**Survey of volume per atom and formation energy across crystals that contain germanium**

For 14 crystals that contain germanium, the volume per atom and formation energy were calculated with vdW-DF-cx using SIESTA, and the results are collected in the table below.

\begin{tabular}{lrr}
\hline
crystal & volume per atom (Å³) & formation energy (eV/atom) \\
\hline
Si3Ge2C (I-4m2) & 17.519 & 0.2946 \\
GeBi2Te4 (R-3m) & 32.503 & -0.2059 \\
AlCu6Ge (Pmm2) & 12.339 & -0.1001 \\
MgAl2GeN4 (I-4) & 11.327 & -1.2139 \\
Ge2Pb3C (Cm) & 28.003 & 0.7976 \\
GeSe (Ibam) & 24.365 & -0.1834 \\
NiPtGe2 (P2\_1/m) & 15.108 & -0.3425 \\
SiGePb2 (C2/m) & 31.230 & 0.3469 \\
LiAlGe (half-Heusler) & 18.267 & -0.3088 \\
ZrTiGe2 (P-6m2) & 18.795 & -0.6435 \\
CoGe (P2\_13) & 12.196 & -0.2105 \\
CoNi2Si2Ge (Pm) & 11.941 & -0.3772 \\
MgGeN2 (Pna2\_1) & 12.151 & -0.8008 \\
Cu4SiGeO8 (I-4m2) & 10.511 & -1.1786 \\
\hline
\end{tabular}

- As a rule, though not without exceptions, the crystals with a higher formation energy are also those with a larger volume per atom.
- AlCu6Ge and ZrTiGe2 illustrate an exception: the formation energy of AlCu6Ge (−0.1001 eV/atom) is higher than that of ZrTiGe2 (−0.6435 eV/atom), but the volume per atom of AlCu6Ge (12.339 Å³) is smaller than that of ZrTiGe2 (18.795 Å³).
- Of the crystals listed, Ge2Pb3C has the highest formation energy, at 0.7976 eV/atom, and MgAl2GeN4 the lowest formation energy, at −1.2139 eV/atom.